## Table of effective hole mass, band gap and effective electron mass for crystals that contain gallium

This table lists the effective hole mass, band gap and effective electron mass of 17 crystals that contain gallium, calculated with r2SCAN in the unnamed code. Before these calculations, all structures had been relaxed with PBEsol. Unlike the other columns, the mean atomic mass is simply worked out from each formula.

```
crystal,structure,hole mass (mₑ),band gap (eV),electron mass (mₑ),mean atomic mass (u)
VGaC2,Cm,2.99,0.351,1.301,36.17
Ga3In2AsN4,P1,0.17,0.603,0.067,56.98
AlGa4SbAs4,Cm,0.15,0.833,0.062,72.73
GaIn6P7,R3m,0.19,0.897,0.110,69.68
GaIn4P5,R3m,0.19,0.920,0.106,68.39
Sc3GaN4,C2/m,0.49,0.970,0.354,32.58
GaBiS3,R3c,0.54,1.071,1.280,74.98
GaInS3,R-3,0.64,1.113,0.106,56.14
Sc2GaIn2N5,R3m,0.47,1.454,0.413,45.93
Ga5AsP4,R3m,0.23,1.618,0.317,54.74
AlGa2InS6,R3,0.62,1.698,0.140,47.36
Al2Ga4AsP5,Pmm2,0.26,1.747,0.375,46.89
GaInO3,Cm,1.75,1.825,0.213,46.51
AlGa4N5,R3m,0.48,2.515,0.202,37.59
LuGaO3,C2/m,1.29,3.440,0.364,58.54
YGaO3,C2/m,2.47,3.573,0.409,41.33
ScAl3Ga2N6,Cm,2.78,3.615,0.459,29.12
```

There is a general tendency here: the effective electron mass is mostly larger where the effective hole mass is larger. Not every pair fits. The effective hole mass of GaInS3 is larger than that of Al2Ga4AsP5 (0.64 mₑ against 0.26 mₑ), and still the effective electron mass of GaInS3 is smaller (0.106 mₑ against 0.375 mₑ). The 7 crystals that contain indium have a mean effective electron mass of 0.165 mₑ, the others one of 0.512 mₑ.